What this table holds is the density, volume per atom and minimum direct gap of 8 crystals of space group Cm. None of it is measured: every value comes from r2SCAN+rVV10 calculations run in the unnamed plane-wave code.

```
crystal      density (g/cm³)  volume per atom (Å³)  minimum direct gap (eV)
Y2ZrSiO7                4.27                14.452                    5.244
BiSbS3                  5.51                25.740                    1.209
MoSeS                   5.90                19.421                    1.507
AlGa3PN3                4.93                13.028                    0.428
WMoTe4                  8.45                25.869                    1.136
Sc2Ge2Te4Se             5.47                27.809                    1.161
SiGeN2O                 3.80                12.653                    4.663
NaCNO                   2.02                13.389                    5.172
```

Sc2Ge2Te4Se comes out with the largest volume per atom in the table, 27.809 Å³, while SiGeN2O has the smallest, 12.653 Å³. Looking across the table, a higher density tends to come with a larger volume per atom. The tendency does not hold for every pair. MoSeS has the higher density (5.90 g/cm³ against 5.47 g/cm³ for Sc2Ge2Te4Se), yet its volume per atom of 19.421 Å³ is smaller than that of Sc2Ge2Te4Se, at 27.809 Å³. It helps to remember that density is the mean atomic mass over the volume per atom, and if the mass is in u and the volume in Å³, a factor of 1.6605 turns the result into g/cm³. Some of these crystals exist only on paper, and calculations of this kind don't show whether all of them can be made.